### The band gap, surface energy and mean nearest-neighbour distance of films that contain indium

My calculations with PBEsol in VASP gave the band gap, surface energy and mean nearest-neighbour distance of the 10 films that contain indium shown in the table.

```
crystal            crystal structure    film  band gap (eV)  surface energy (J/m²)  mean nearest-neighbour distance (Å)
In2AgAsSe2(100)                I-4m2   4.3 Å          0.328                    0.4                                2.540
InNiAuSn(11-20)                 P3m1   4.1 Å          0.000                    1.0                                2.541
InBi(100)                     P4/nmm   7.3 Å          0.000                    0.5                                3.239
SrAl2InSb(11-20)                P3m1   6.8 Å          0.000                    0.6                                2.881
NaInTe2(101)                  I4/mcm   5.4 Å          1.216                    0.2                                2.892
SrIn2(10-10)                P6_3/mmc   8.7 Å          0.000                    1.1                                3.177
AlGa2In2P5(11-20)                R3m   4.0 Å          1.852                    0.6                                2.333
MgAlInO4(11-20)                  R3m   6.6 Å          1.911                    1.3                                1.907
GaInO3(100)                     C2/m  19.1 Å          1.731                    0.5                                1.907
LuInO3(10-11)                    R-3   9.2 Å          1.664                    1.8                                2.099
```

As far as I can see, the band gap tends to be smaller where the mean nearest-neighbour distance is larger, with some exceptions. I noticed at least one case that does not fit. With 2.892 Å, the mean nearest-neighbour distance of NaInTe2(101) is larger than the 2.541 Å of InNiAuSn(11-20), but the band gap of NaInTe2(101) is larger, at 1.216 eV against 0.000 eV. The mean band gap is 1.769 eV among the 3 crystals that contain oxygen and 0.485 eV among those that do not. Although the mean nearest-neighbour distance of SrAl2InSb(11-20) (2.881 Å) hardly differs from that of NaInTe2(101) (2.892 Å), the band gap is 0.000 eV in one case and 1.216 eV in the other.